### The band gap and effective hole mass of crystals that contain oxygen

This table collects calculated band gap and effective hole mass for 14 crystals that contain oxygen. The calculations were carried out in the unnamed plane-wave code with r2SCAN.

| crystal | band gap (eV) | hole mass (mₑ) |
|---|---|---|
| ZrGe2O6 (P-31m) | 4.143 | 1.918 |
| CaTi2SnO6 (P4mm) | 1.273 | 0.674 |
| CdSn2O3 (C2/m) | 1.408 | 1.217 |
| CuAg3O2 (R-3m) | 0.334 | 0.506 |
| Ti3SnPb2O9 (P-3m1) | 1.616 | 0.450 |
| CsO (Immm) | 2.142 | 1.693 |
| V2O5 (P2_1/c) | 1.952 | 3.478 |
| Cs3As5O9 (P31m) | 3.672 | 1.939 |
| ScZn3InO6 (R3m) | 1.837 | 1.129 |
| TaAg2AsO6 (R-3) | 2.200 | 1.907 |
| ScAl2BiO6 (R32) | 2.962 | 1.268 |
| ZrTiO4 (P4/mmm) | 1.709 | 0.601 |
| HfSiSn2O8 (Pm) | 2.701 | 1.783 |
| Lu2Si3N4O3 (P-42_1m) | 3.106 | 1.527 |

Crystals whose band gap is larger mostly turn out to have a larger effective hole mass as well. Lu2Si3N4O3 goes against this. Its band gap is larger than that of V2O5 (3.106 eV against 1.952 eV), yet its effective hole mass is smaller (1.527 mₑ against 3.478 mₑ). Of the crystals in the table, ZrGe2O6 has the largest band gap (4.143 eV) and CuAg3O2 has the smallest band gap (0.334 eV).